The numbers in this table are calculated, not measured: density and volume per atom for 18 crystals of space group P4/mbm, from PBE runs in VASP 6.6.1. Mean atomic mass is worked out from the formula, not computed in the runs.

```
crystal    mean atomic mass (u)  density (g/cm³)  volume per atom (Å³)
Ta3B2                    112.89            14.74                  12.7
La2Cu2Ag                 102.56             7.17                  23.7
Ta2NbB2                   95.29            12.45                  12.7
HfPbO3                    86.74            10.17                  14.2
La2MgCu2                  85.84             5.73                  24.9
Ga3Ge2                    70.89             5.96                  19.7
Zn3Ge2                    68.28             6.17                  18.4
TaAgO3                    67.36             8.95                  12.5
Mo3B2                     61.89             8.95                  11.5
Nb3B2                     60.07             7.84                  12.7
RbSrCl3                   55.89             2.65                  35.1
Rb2HCl                    51.85             2.89                  29.8
AgNbO3                    49.75             6.65                  12.4
Sr2RuSnO6                 49.10             6.23                  13.1
Li2Sc2Sn                  44.50             3.66                  20.2
Sr2TiSnO6                 43.78             5.61                  13.0
RbAlF4                    31.41             3.59                  14.5
K2HCl                     28.66             1.84                  25.9
```

RbSrCl3 comes out with the largest volume per atom, 35.1 Å³. The smallest volume per atom belongs to Mo3B2, at 11.5 Å³. In most cases the crystal with the larger volume per atom has the lower density.

La2Cu2Ag and Sr2TiSnO6 don't fit this. The volume per atom of La2Cu2Ag is larger (23.7 Å³ vs. 13.0 Å³), but its density of 7.17 g/cm³ is higher than the 5.61 g/cm³ of Sr2TiSnO6. La2Cu2Ag ends up denser than Sr2TiSnO6 even with more volume per atom. This is down to atomic mass, which averages 102.56 u for La2Cu2Ag and 43.78 u for Sr2TiSnO6. Among the crystals, 3 contain chlorine. Their mean volume per atom is 30.3 Å³, against 15.7 Å³ for the remaining ones.